Shear modulus, Poisson's ratio and volume per atom of crystals that contain cobalt

The table below lists the shear modulus, Poisson's ratio and volume per atom of 15 crystals that contain cobalt, all calculated with PET-OMat-S in UPET 0.3.1.

```
crystal       structure  shear modulus (GPa)  Poisson's ratio  volume per atom (Å³)
Mn2CoCuGeSn        P3m1                   28             0.36                 14.20
CoIr3Si4             Pm                   94             0.30                 13.80
CoIr3        Cu3Au type                  168             0.24                 13.65
HfCoNi             Imma                   73             0.31                 13.59
CoNiPd2            P3m1                   60             0.34                 13.29
ZrTiCo4Si4         C2/m                   86             0.29                 13.21
Al2Co2Cu            R3m                   56             0.31                 12.83
CoRu             P4/nmm                  129             0.24                 12.39
AlCoNiRu          F-43m                   65             0.35                 12.33
Al8CoNi5Cu2        Cmmm                   68             0.30                 12.23
Co2NiRh            P3m1                   98             0.28                 11.85
Al2CoNi            Pmma                   48             0.37                 11.83
MnFe4Co3             Pm                   85             0.27                 11.48
Fe3Co2             Fmmm                   85             0.28                 11.44
AlCo3        Cu3Au type                   43             0.38                 11.39
```

The 5 crystals that contain aluminium have a mean Poisson's ratio of 0.34, the others one of 0.29. Crystals with a higher shear modulus mostly have a lower Poisson's ratio. CoIr3Si4 and MnFe4Co3 go against the tendency. Although the shear modulus of CoIr3Si4 is higher (94 GPa versus 85 GPa), its Poisson's ratio is higher than that of MnFe4Co3 (0.30 versus 0.27).

Some of these crystals exist only on paper, and calculations like these do not show which of them can be made.